We calculated the band gap, formation energy and maximum zone-centre phonon frequency without LO shift of 8 crystals of space group P31m that contain oxygen with PBEsol, using VASP 6.6.1, and collect the values below. The mean atomic mass column is computed from the chemical formula alone.

| crystal | band gap (eV) | formation energy (eV/atom) | max. phonon at Γ, no LO shift (cm⁻¹) | mean atomic mass (u) |
|---|---|---|---|---|
| Rb3As5O9 | 3.0 | -1.4717 | 828.5 | 45.6 |
| K3As5O9 | 2.9 | -1.4667 | 836.1 | 37.4 |
| Na6S5O | 0.9 | -0.8999 | 674.8 | 26.2 |
| MgZn5O6 | 1.1 | -1.6957 | 540.5 | 37.3 |
| MgZn2Cd3O6 | 0.3 | -1.4131 | 546.9 | 49.0 |
| Mg5ZnO6 | 2.9 | -2.5070 | 554.0 | 23.6 |
| Cs3As5O9 | 3.0 | -1.4897 | 826.5 | 54.0 |
| Mg3Zn2CdO6 | 1.3 | -2.0198 | 547.9 | 34.3 |

The maximum zone-centre phonon frequency without LO shift and the band gap tend to move together. Where the maximum zone-centre phonon frequency without LO shift is higher, the band gap is mostly larger too. Compare K3As5O9 and Cs3As5O9: the maximum zone-centre phonon frequency without LO shift is 836.1 cm⁻¹ for K3As5O9 and 826.5 cm⁻¹ for Cs3As5O9, while the band gap is 2.9 eV and 3.0 eV. Against the tendency, the band gap of K3As5O9 is smaller.

Na6S5O and Mg3Zn2CdO6 do not follow the tendency either. Na6S5O reaches the higher maximum zone-centre phonon frequency without LO shift of the two (674.8 cm⁻¹ against 547.9 cm⁻¹), yet its band gap (0.9 eV) is smaller than that of Mg3Zn2CdO6 (1.3 eV). The maximum zone-centre phonon frequency without LO shift barely separates Mg5ZnO6 (554.0 cm⁻¹) from Mg3Zn2CdO6 (547.9 cm⁻¹), while the band gap does: 2.9 eV against 1.3 eV.